The effective hole mass and band gap of crystals of four elements

The table below holds 6 crystals of four elements. Its columns give the effective hole mass and band gap. The values come from calculations with LDA in SIESTA 5.4.2. The atomic positions and cells had already been relaxed with r2SCAN+rVV10.

```
crystal            hole mass (mₑ)  band gap (eV)
GeSnPb2F8 (P4mm)              3.1          3.415
GeBiSbTe4 (C2/m)              0.1          0.431
SnBiSbTe4 (R-3m)              0.1          0.380
Mg2ZnGe3O6 (Pm)               1.2          1.197
NbSn2BiO6 (R3)                0.6          1.798
GeBi3SbTe7 (P3m1)             0.1          0.475
```

The band gap and the effective hole mass tend to go together. A larger band gap mostly comes with a larger effective hole mass. An exception appears with NbSn2BiO6 and Mg2ZnGe3O6. Of the two, NbSn2BiO6 has the larger band gap: 1.798 eV versus 1.197 eV. Its effective hole mass, however, is smaller: 0.6 mₑ versus 1.2 mₑ.